**Crystals of four elements: volume per atom and effective electron mass**

We look at 6 crystals of four elements. Their volume per atom and effective electron mass were calculated with r2SCAN. The code was VASP 6.6.1. Mean atomic mass comes from the formula alone. No calculation is needed.

<table>
<tr><th>crystal</th><th>structure</th><th>mean atomic mass (u)</th><th>volume per atom (Å³)</th><th>electron mass (mₑ)</th></tr>
<tr><td>Cs3Bi2AsF18</td><td>P-3</td><td>51.40</td><td>18.0</td><td>1.754</td></tr>
<tr><td>Y2GaTlO6</td><td>R3</td><td>54.79</td><td>13.2</td><td>0.385</td></tr>
<tr><td>GeSnTeSe</td><td>Cm</td><td>99.48</td><td>28.4</td><td>0.176</td></tr>
<tr><td>AlGaIn4P6</td><td>Cm</td><td>61.82</td><td>23.8</td><td>0.122</td></tr>
<tr><td>ZnCdSi2As4</td><td>I-4</td><td>66.71</td><td>22.7</td><td>0.096</td></tr>
<tr><td>AlIn3Ag4Te8</td><td>C2</td><td>113.98</td><td>33.2</td><td>0.084</td></tr>
</table>

Cs3Bi2AsF18 has the largest effective electron mass, at 1.754 mₑ. AlIn3Ag4Te8 has the smallest, at 0.084 mₑ. Sort the crystals by mean atomic mass. The effective electron mass then mostly falls along the list. So a higher mean atomic mass tends to go with a smaller effective electron mass. Compare GeSnTeSe with AlGaIn4P6. GeSnTeSe has the higher mean atomic mass: 99.48 u against 61.82 u. Its effective electron mass is larger, though: 0.176 mₑ against 0.122 mₑ.